I calculated the densities of states near the Fermi level of 16 crystals of three elements with PBEsol+SOC, using GPAW, and the table lists the results. Before these calculations I relaxed the crystal structures with a different method, PBE. Mean atomic masses are taken from the formula of each crystal. They are not calculated results.

\begin{tabular}{lrrr}
\hline
crystal & structure & mean atomic mass (u) & DOS within 0.2 eV of the Fermi level (states/eV per atom) \\
\hline
YGa5Co & P4/mmm & 71 & 0.29 \\
Cd3TeC & Pmmm & 95 & 0.24 \\
LaIrSi3 & I4mm & 83 & 0.31 \\
TaNb3C4 & Cmmm & 63 & 0.35 \\
HfNbSi4 & Amm2 & 64 & 0.47 \\
ZrHfN2 & P-6m2 & 74 & 0.27 \\
Nb4CN3 & Pm-3m & 53 & 0.47 \\
TaNbC2 & R-3m & 74 & 0.35 \\
Hf4CuAu & C2/m & 162 & 0.51 \\
HfTiSi4 & Amm2 & 56 & 0.24 \\
TaNb2C3 & I4/mmm & 67 & 0.31 \\
BaNi2P2 & I4/mmm & 63 & 0.74 \\
HfTiN2 & P-6m2 & 64 & 0.28 \\
HfMoN2 & P-6m2 & 76 & 0.65 \\
TiMoSe2 & P-3m1 & 75 & 0.78 \\
CuAuO2 & R-3m & 73 & 0.51 \\
\hline
\end{tabular}

Sorting the crystals by density of states near the Fermi level brings no clear order into their mean atomic mass.